### Point defects in crystals that contain tin: distance to the site's neighbours and change in volume per atom

For 10 point defects in crystals that contain tin, distance to the site's neighbours and change in volume per atom were computed with PBE, using the unnamed code, and are collected below.

```
crystal     crystal structure                      defect  mean distance to neighbours (Å)  change in volume (%)
SiGeSnN4               P2_1/m                     16.7% B                           1.6187                -2.661
Si2GeSn                   R3m   B-doped, cell of 28 atoms                           2.2443                -3.242
Si5Ge3SnC3                 Cm   P-doped, cell of 24 atoms                           2.3037                -1.540
Si2Ge13Sn                P3m1  In-doped, cell of 48 atoms                           2.6870                 0.761
SiGe5Sn4                 Imm2                    12.5% Sb                           2.6996                 0.909
GeSn                 wurtzite  Pb-doped, cell of 36 atoms                           2.7571                 0.563
Si4GeSn3                   P2                    12.5% Bi                           2.7902                 6.094
ScAuSn           half-Heusler                       25% Y                           2.9052                 2.796
CuAgSn                 I4/mmm                      25% Au                           2.9076                 3.585
In3Sn                    Cmmm  Cd-doped, cell of 32 atoms                           3.3639                -0.396
```

- Si4GeSn3 with 12.5% Bi has the largest change in volume per atom of the set, 6.094 %, while the smallest change in volume per atom is that of B-doped Si2GeSn, -3.242 %.
- There is a general tendency for a larger distance to the site's neighbours to come with a larger change in volume per atom.
- Compared with SiGe5Sn4 with 12.5% Sb, Cd-doped In3Sn has a larger distance to the site's neighbours, 3.3639 Å against 2.6996 Å, and nevertheless a smaller change in volume per atom, -0.396 % against 0.909 %.
- With almost equal distance to the site's neighbours, 2.7571 Å for Pb-doped GeSn and 2.7902 Å for Si4GeSn3 with 12.5% Bi, the two still end up far apart in change in volume per atom, at 0.563 % and 6.094 %.